Calculations with WC in Quantum ESPRESSO 7.5 gave the formation energy, volume per atom and density of 8 crystals of two elements, which are collected in the table. The mean atomic mass in the table is not a result of the calculations. It follows directly from the chemical formula.

| crystal | structure | mean atomic mass (u) | formation energy (eV/atom) | volume per atom (Å³) | density (g/cm³) |
|---|---|---|---|---|---|
| CaGa6 | Pm-3m | 65 | 0.20 | 29.424 | 3.696 |
| AgRe2 | Fmmm | 160 | 0.46 | 15.588 | 17.054 |
| ZrMo2 | cubic Laves | 94 | -0.13 | 17.879 | 8.765 |
| SiO2 | P3_121 | 20 | -2.84 | 12.876 | 2.583 |
| CaB6 | Pm-3m | 15 | -0.40 | 10.087 | 2.468 |
| TiC | rock salt | 30 | -0.94 | 9.943 | 5.000 |
| HgTe | P3_221 | 164 | -0.09 | 29.926 | 9.105 |
| WSi2 | I4/mmm | 80 | -0.41 | 13.471 | 9.861 |

As a tendency, the crystals whose volume per atom is larger also show a higher mean atomic mass. Compared with AgRe2, CaGa6 has a larger volume per atom, 29.424 Å³ against 15.588 Å³. Its mean atomic mass, however, is lower: 65 u against 160 u. Among these crystals the volume per atom is largest for HgTe (29.926 Å³) and smallest for TiC (9.943 Å³).